We calculate the surface energy, ionisation energy and minimum direct gap of 15 films that contain strontium with HSE06, using the unnamed plane-wave code, and collect the values in the table below.

| crystal | crystal structure | film | surface energy (J/m²) | ionisation energy (eV) | minimum direct gap (eV) |
|---|---|---|---|---|---|
| SrTa2O6(11-20) | P-31m | 10.6 Å | 0.913 | 8.67 | 5.90 |
| SrN6(010) | Fddd | 5.7 Å | 0.267 | 6.55 | 5.33 |
| Sr3Al2O6(101) | I4/mmm | 7.4 Å | 0.935 | 5.51 | 4.42 |
| SrO2(100) | Cmcm | 7.7 Å | 0.393 | 5.08 | 3.91 |
| Sr2SnO4(110) | Cmce | 5.2 Å | 1.089 | 5.33 | 3.67 |
| SrCa4O5(010) | C2/m | 3.4 Å | 1.164 | 4.50 | 3.35 |
| Sr5TeSe4(100) | I4/m | 5.0 Å | 0.485 | 5.02 | 3.20 |
| SrAlGaSe4(101) | P4/nbm | 12.0 Å | 0.563 | 6.37 | 2.88 |
| SrCu2SiS4(100) | I-42m | 6.1 Å | 0.337 | 5.71 | 2.55 |
| SrS3(010) | Aea2 | 12.1 Å | 0.262 | 5.48 | 2.25 |
| Sr2ZnCu2S2O2(100) | I4/mmm | 7.9 Å | 0.799 | 4.74 | 1.89 |
| SrAgBiSe3(010) | P2_1/m | 6.3 Å | 0.546 | 5.18 | 1.64 |
| Sr2ZnAsP(110) | Cmc2_1 | 8.2 Å | 0.845 | 3.34 | 1.64 |
| Sr2NF(001) | Fd-3m | 5.3 Å | 0.468 | 2.74 | 1.36 |
| Sr3SiO(001) | Pnma | 7.0 Å | 0.558 | 2.10 | 0.50 |

- In most cases, a crystal with a higher ionisation energy also has a larger minimum direct gap.
- An exception is SrCu2SiS4(100): its ionisation energy of 5.71 eV is higher than that of SrO2(100) (5.08 eV), while its minimum direct gap of 2.55 eV is smaller than that of SrO2(100) (3.91 eV).
- Likewise, SrS3(010) has a higher ionisation energy than SrCa4O5(010) (5.48 eV versus 4.50 eV) and still has a minimum direct gap that is smaller, with 2.25 eV against 3.35 eV.
- The minimum direct gap is largest for SrTa2O6(11-20), at 5.90 eV, and smallest for Sr3SiO(001), at 0.50 eV.
- The ionisation energy hardly separates SrO2(100) (5.08 eV) from SrAgBiSe3(010) (5.18 eV), yet their minimum direct gap does: 3.91 eV against 1.64 eV.